The table lists the ionisation energy, electron affinity and band gap of 9 films with (100) faces, which we calculate with WC in SIESTA. We first relax all structures with PBE and then run the calculations on them.

| crystal | crystal structure | film | ionisation energy (eV) | electron affinity (eV) | band gap (eV) |
|---|---|---|---|---|---|
| YAlGaN3(100) | P2_1 | 15.3 Å | 3.64 | 1.4 | 2.3 |
| ZrO2(100) | P4_2/nmc | 9.1 Å | 5.02 | 2.2 | 2.8 |
| Sr2TiSnO6(100) | I4/m | 5.7 Å | 5.20 | 2.2 | 3.0 |
| Ga4InAs5(100) | Imm2 | 8.3 Å | 4.92 | 3.8 | 1.1 |
| GaIn2As2N(100) | Imm2 | 3.9 Å | 5.28 | 3.8 | 1.5 |
| Cd3Hg2Te4Se(100) | I-4m2 | 7.0 Å | 5.09 | 3.9 | 1.2 |
| PdSeS(100) | Pca2_1 | 11.7 Å | 5.04 | 4.6 | 0.5 |
| VMnO4(100) | Pmn2_1 | 8.6 Å | 5.56 | 5.3 | 0.2 |
| VPO4(100) | I-4 | 7.9 Å | 6.67 | 6.3 | 0.4 |

The table shows a tendency for the electron affinity to increase with the ionisation energy. GaIn2As2N(100) departs from this tendency. Its ionisation energy is higher than that of PdSeS(100) (5.28 eV against 5.04 eV), but its electron affinity is smaller (3.8 eV against 4.6 eV). VPO4(100) gives the highest ionisation energy, 6.67 eV. At the other end, YAlGaN3(100) gives 3.64 eV.